The table lists the density and volume per atom of 19 crystals of space group P3m1. All values were calculated with PET-MAD-S 1.6 in UPET 0.3.1.

```
crystal      density (g/cm³)  volume per atom (Å³)
CdHg2Te3                7.01                35.411
AlGa2In3Sb6             5.36                32.039
Pb3TeSeS                7.84                30.386
Mg4TeSe3                3.41                28.096
Al3Sb2As                4.05                27.289
Zn3Te2Se                5.52                26.566
Al2SbAsP2               3.52                24.549
Sc2GaB3Sb6              5.42                23.544
Zn4TeSeS2               4.90                22.524
Zn6HgPbS8               5.03                21.783
MgZn5Se3S3              4.37                21.676
MgCd2AsP                5.48                21.526
AlGa2P3                 3.53                20.331
Al2BSbP2                3.46                19.852
GaIn2AsN2               6.35                17.531
TaSiSnC                 8.45                16.695
MgZrN2                  4.69                12.706
Al5GaIn2N8              4.82                11.767
Ta2Mo2CN3              11.87                10.633
```

The volume per atom ranges from 10.633 Å³ for Ta2Mo2CN3 to 35.411 Å³ for CdHg2Te3. Sorting by volume per atom gives no clear order in the density. Density follows from two numbers: the mean atomic mass and the volume per atom. Their ratio, in u per Å³, times 1.6605 gives g/cm³. Of the crystals listed, 4 contain nitrogen. Mean volume per atom: 13.159 Å³. Mean for the remainder: 24.818 Å³.